**Calculated effective hole mass and band gap of crystals that contain tin**

The table lists the effective hole mass and band gap of 8 crystals that contain tin, as calculated with PBE in FLEUR. Unlike the other columns, the mean atomic mass is not calculated but taken from the formula.

\begin{tabular}{lrrrr}
\hline
crystal & structure & hole mass (mₑ) & mean atomic mass (u) & band gap (eV) \\
\hline
SnSiO3 & cubic perovskite & 0.4 & 38.96 & 0.83 \\
SiSnC2 & P3m1 & 0.5 & 42.70 & 1.07 \\
ZnSnO3 & R32 & 1.8 & 46.42 & 1.02 \\
ZrHf2SnO8 & Cmmm & 1.9 & 57.91 & 2.72 \\
RbSnCl3 & cubic perovskite & 0.1 & 62.11 & 0.93 \\
SiSn & zinc blende & 0.1 & 73.40 & 0.39 \\
SnPbCl4 & R-3m & 1.6 & 77.95 & 3.00 \\
RbSnBr3 & cubic perovskite & 0.1 & 88.78 & 0.61 \\
\hline
\end{tabular}

As a general tendency, the band gap is larger where the effective hole mass is larger. One exception concerns SnSiO3 and RbSnCl3. The effective hole mass is larger for SnSiO3 (0.4 mₑ) than for RbSnCl3 (0.1 mₑ), while the band gap of SnSiO3, at 0.83 eV, is smaller than that of RbSnCl3, at 0.93 eV. Separating the 3 crystals that contain oxygen from the rest gives a mean effective hole mass of 1.4 mₑ for the former and 0.5 mₑ for the latter.